The maximum gap near the Fermi level, change in volume per atom and distance to the site's neighbours of point defects in crystals that contain zinc

This section treats 10 point defects in crystals that contain zinc. The table gives their maximum gap near the Fermi level, change in volume per atom and distance to the site's neighbours, each computed with r2SCAN in VASP.

```json
[
  {"crystal": "Zn3BeS4", "crystal structure": "P3m1", "defect": "P-doped, cell of 32 atoms", "max. gap near the Fermi level (eV)": 3.0, "change in volume (%)": 0.1, "mean distance to neighbours (Å)": 2.24},
  {"crystal": "ZnS", "crystal structure": "zinc blende", "defect": "6.25% P", "max. gap near the Fermi level (eV)": 2.5, "change in volume (%)": 0.0, "mean distance to neighbours (Å)": 2.29},
  {"crystal": "Mg3ZnO4", "crystal structure": "P3m1", "defect": "In-doped, cell of 32 atoms", "max. gap near the Fermi level (eV)": 2.3, "change in volume (%)": 2.8, "mean distance to neighbours (Å)": 2.12},
  {"crystal": "MgZn2Te3", "crystal structure": "P3m1", "defect": "8.33% P", "max. gap near the Fermi level (eV)": 1.8, "change in volume (%)": -3.1, "mean distance to neighbours (Å)": 2.39},
  {"crystal": "ZnSiAs2", "crystal structure": "I-42d", "defect": "12.5% Ga", "max. gap near the Fermi level (eV)": 1.5, "change in volume (%)": 0.5, "mean distance to neighbours (Å)": 2.44},
  {"crystal": "Zn4HgTe5", "crystal structure": "I-4", "defect": "Cd-doped, cell of 40 atoms", "max. gap near the Fermi level (eV)": 1.3, "change in volume (%)": 0.0, "mean distance to neighbours (Å)": 2.82},
  {"crystal": "Zn6Te5Se", "crystal structure": "P31m", "defect": "16.7% In", "max. gap near the Fermi level (eV)": 1.1, "change in volume (%)": 6.2, "mean distance to neighbours (Å)": 2.91},
  {"crystal": "SrZn2P2", "crystal structure": "P-3m1", "defect": "Al-doped, cell of 30 atoms", "max. gap near the Fermi level (eV)": 1.0, "change in volume (%)": 0.3, "mean distance to neighbours (Å)": 2.41},
  {"crystal": "ZnCdTe2", "crystal structure": "R3m", "defect": "25% I", "max. gap near the Fermi level (eV)": 0.8, "change in volume (%)": 7.1, "mean distance to neighbours (Å)": 2.89},
  {"crystal": "ZnSnP2", "crystal structure": "I-42d", "defect": "Sb-doped, cell of 32 atoms", "max. gap near the Fermi level (eV)": 0.6, "change in volume (%)": 0.7, "mean distance to neighbours (Å)": 2.61}
]
```

On the whole, the distance to the site's neighbours falls as the maximum gap near the Fermi level rises, although the trend admits exceptions. Zn6Te5Se with 16.7% In and Sb-doped ZnSnP2 depart from the trend. With a maximum gap near the Fermi level of 1.1 eV, Zn6Te5Se with 16.7% In exceeds Sb-doped ZnSnP2 (0.6 eV), yet the distance to the site's neighbours of Zn6Te5Se with 16.7% In, 2.91 Å, is larger than that of Sb-doped ZnSnP2, 2.61 Å. For the maximum gap near the Fermi level, P-doped Zn3BeS4 marks the upper end of the table at 3.0 eV, and Sb-doped ZnSnP2 marks the lower end at 0.6 eV.